**Elastic constant C11, formation energy and Debye temperature of crystals that contain sulfur**

I ran SevenNet-l3i5+D3(BJ) calculations in SevenNet 0.13.0 for 7 crystals that contain sulfur, and the table collects the resulting elastic constant C11, formation energy and Debye temperature.

```
crystal             C11 (GPa)  formation energy (eV/atom)  elastic Debye temperature (K)
ZnHgSeS (R3m)           74.03                     -0.4254                         170.15
BaSrSO (R3m)            89.93                     -2.4135                         293.02
Zn2AlAgS4 (I-42m)       96.47                     -0.8407                         291.58
SrS (rock salt)        113.57                     -2.3109                         306.83
GaInS3 (R32)           132.35                     -0.6259                         263.54
Al6Cd4SO12 (I-43m)     135.89                     -2.3521                         383.57
ScAlGa2S6 (R3)         146.37                     -1.1066                         351.74
```

If you compare Debye temperatures and elastic constants C11, the crystals with the higher Debye temperatures mostly also have the higher elastic constants C11. BaSrSO and GaInS3 are a case where the trend breaks. Although BaSrSO has the higher Debye temperature, at 293.02 K versus 263.54 K, its elastic constant C11 is lower, at 89.93 GPa versus 132.35 GPa. Among the crystals, 3 contain aluminium. Their average elastic constant C11 is 126.24 GPa, against 102.47 GPa for the rest of the table.